**The maximum gap near the Fermi level and maximum atomic spin moment of rubidium vacancies in crystals that contain chlorine from calculation**

Table 1 lists the maximum gap near the Fermi level and maximum atomic spin moment of 6 rubidium vacancies in crystals that contain chlorine. I calculated all values with PBE in VASP.

| crystal | crystal structure | defect | max. gap near the Fermi level (eV) | max. spin moment of an atom (μB) |
|---|---|---|---|---|
| Rb3Mn2Cl7 | I4/mmm | Rb vacancy (12-fold site), cell of 23 atoms | 1.026 | 4.306 |
| RbClO3 | R3m | Rb vacancy, cell of 34 atoms | 5.432 | 0.040 |
| Rb2CaSnCl6 | R3 | Rb vacancy (site 1 of 2), cell of 29 atoms | 3.087 | 0.305 |
| CsRbZrCl6 | F-43m | Rb vacancy, cell of 35 atoms | 3.671 | 0.035 |
| RbNiCl3 | P6_3/mmc | Rb vacancy, cell of 29 atoms | 0.961 | 1.329 |
| CsRbICl | P4mm | Rb vacancy, cell of 31 atoms | 4.137 | 0.109 |

At 4.306 μB, the maximum atomic spin moment of the Rb vacancy in Rb3Mn2Cl7 is the largest in the table. The smallest maximum atomic spin moment, 0.035 μB, belongs to the Rb vacancy in CsRbZrCl6. As a rule, though not without exception, a crystal with a larger maximum atomic spin moment has a smaller maximum gap near the Fermi level here. This does not hold for the Rb vacancy in Rb3Mn2Cl7 and the Rb vacancy in RbNiCl3. Although the Rb vacancy in Rb3Mn2Cl7 has the larger maximum atomic spin moment (4.306 μB against 1.329 μB), its maximum gap near the Fermi level (1.026 eV) is larger than that of the Rb vacancy in RbNiCl3 (0.961 eV).